Using the unnamed code at the r2SCAN+rVV10 level, we calculated the bulk moduli of 6 crystals that contain boron. The values are listed below. Unlike the other columns, the mean atomic mass was not calculated. It is fixed by the formula of each crystal.

```
crystal  structure  mean atomic mass (u)  bulk modulus (GPa)
AlB2     AlB2 type                 16.20                 188
MgB4          Pnma                 13.51                 163
YB6      CaB6 type                 21.97                 181
ZrB2     AlB2 type                 37.61                 245
MgB2     AlB2 type                 15.31                 150
HfB2     AlB2 type                 66.70                 258
```

The bulk modulus and the mean atomic mass broadly move together. A crystal with a higher bulk modulus will usually have a higher mean atomic mass, though not always. Compare AlB2 with YB6: AlB2 has the higher bulk modulus (188 GPa against 181 GPa) but the lower mean atomic mass (16.20 u against 21.97 u). At the top of the range for bulk modulus is HfB2, with 258 GPa. At the bottom is MgB2, with 150 GPa.